This table holds calculated volume per atom and density for 9 crystals that contain calcium. The calculations used SevenNet-l3i5 as implemented in SevenNet. Mean atomic mass: from the formula, not computed.

| crystal | structure | volume per atom (Å³) | density (g/cm³) | mean atomic mass (u) |
|---|---|---|---|---|
| CaPbBi2 | P4/mmm | 31.301 | 8.82 | 166.31 |
| CaGePb | half-Heusler | 29.657 | 5.97 | 106.64 |
| BaCaRuO4 | I4mm | 14.493 | 5.61 | 48.92 |
| BaCaAlRuO6 | F-43m | 12.046 | 5.53 | 40.15 |
| Ca4MgGe4Pb3 | P-43m | 28.512 | 5.32 | 91.39 |
| CaZrCuO4 | I4mm | 11.979 | 5.13 | 36.98 |
| SrCaTi2O6 | Cmmm | 11.922 | 4.45 | 31.94 |
| SrCaPBr | P4/mmm | 28.676 | 3.45 | 59.64 |
| CaAl2Si2 | P-3m1 | 21.218 | 2.35 | 30.04 |

CaPbBi2 has the largest volume per atom in the table (31.301 Å³), and SrCaTi2O6 has the smallest volume per atom (11.922 Å³). Where the volume per atom is larger, the mean atomic mass is usually higher too.

One case against the trend: for CaAl2Si2 the volume per atom is 21.218 Å³ and the mean atomic mass is 30.04 u, for BaCaAlRuO6 the volume per atom is 12.046 Å³ and the mean atomic mass is 40.15 u. The larger volume per atom here comes with the lower mean atomic mass. The 4 crystals that contain oxygen have a mean volume per atom of 12.610 Å³, the others one of 27.873 Å³.